Computed density and lattice parameter a for a set of crystals of space group Pmmn

This table contains 9 crystals of space group Pmmn. Their density and lattice parameter a were not taken from experiment but calculated with WC in SIESTA.

| crystal | density (g/cm³) | a (Å) |
|---|---|---|
| CaZnS2 | 3.67 | 3.76 |
| NaCd | 4.71 | 3.12 |
| CaZnO2 | 4.94 | 3.17 |
| CoNiSi4 | 4.98 | 3.78 |
| Ta2O5 | 7.61 | 3.84 |
| HfTiGe2 | 8.97 | 3.79 |
| Cu3Sn | 9.15 | 4.26 |
| ZrHfGe2 | 9.21 | 3.93 |
| HfNiGe2 | 10.27 | 3.99 |

A tendency is seen for the lattice parameter a to be larger where the density is higher. Against this tendency, the lattice parameter a of NaCd (3.12 Å) is smaller than that of CaZnS2 (3.76 Å), even though the density of NaCd (4.71 g/cm³) is higher than that of CaZnS2 (3.67 g/cm³). The largest lattice parameter a in the table is found for Cu3Sn (4.26 Å), the smallest for NaCd (3.12 Å).